# Maximum atomic spin moment, lattice parameter a and formation energy: values for crystals of space group F-43m that contain sulfur

The following entries cover 9 crystals of space group F-43m that contain sulfur. Their maximum atomic spin moment, lattice parameter a and formation energy are calculated values, obtained with PBE in Quantum ESPRESSO.

```
crystal     max. spin moment of an atom (μB)   a (Å)  formation energy (eV/atom)
BaSrCrBiS6                               2.0  10.008                      −0.860
CuSO4                                    0.6   7.909                      −0.903
CoNiRh4S8                                0.9   9.702                      −0.460
Mn4GeS8                                  1.0   9.476                      −0.524
Cr4GaCuS8                                2.7   9.976                      −0.715
Cr4FeCuS8                                3.0   9.911                      −0.618
Cr4InCuS8                                2.7  10.123                      −0.688
V4GeS8                                   0.9   9.706                      −0.857
Cr4AlCuS8                                2.7   9.960                      −0.777
```

At one end of the range stands Cr4InCuS8, with a lattice parameter a of 10.123 Å. At the other stands CuSO4, with 7.909 Å. As a rule, though not without exceptions, the crystals whose lattice parameter a is larger also have the larger maximum atomic spin moment. One exception is BaSrCrBiS6: its lattice parameter a of 10.008 Å is larger than the 9.911 Å of Cr4FeCuS8, but its maximum atomic spin moment, 2.0 μB, is smaller than that of Cr4FeCuS8, 3.0 μB.

Such calculations leave open whether each of these crystals can be made, and some of them exist only on paper.